### Table of maximum gap near the Fermi level and maximum atomic spin moment for point defects in crystals that contain germanium

Each row gives one of 8 point defects in crystals that contain germanium, with the maximum gap near the Fermi level and maximum atomic spin moment calculated with PBE in GPAW 26.7.0.

\begin{tabular}{lrrrr}
\hline
crystal & crystal structure & defect & max. gap near the Fermi level (eV) & max. spin moment of an atom (μB) \\
\hline
Si3Ge3N8 & C2 & Al-doped, cell of 28 atoms & 2.514 & 0.04 \\
SiGeO4 & I-4 & In-doped, +2.25\% biaxial strain in the (001) plane, cell of 24 atoms & 3.651 & 0.11 \\
GeSe2 & Fdd2 & 16.7\% Sb & 0.686 & 0.14 \\
Si2GeN4 & I-42d & O-doped, cell of 28 atoms & 1.282 & 0.22 \\
Ga4GeS8 & C2/m & As-doped, cell of 39 atoms & 0.247 & 0.25 \\
BaGeF6 & R-3m & B-doped, +1.6\% biaxial strain in the (0001) plane, cell of 32 atoms & 5.335 & 0.28 \\
MgGeO3 & R32 & Ge vacancy, cell of 39 atoms & 2.718 & 0.34 \\
HfGeO4 & I4\_1/a & Ge vacancy, cell of 23 atoms & 3.393 & 0.43 \\
\hline
\end{tabular}

The maximum gap near the Fermi level ranges from 0.247 eV for As-doped Ga4GeS8 to 5.335 eV for B-doped BaGeF6. No clear link between the maximum atomic spin moment and the maximum gap near the Fermi level appears in these data.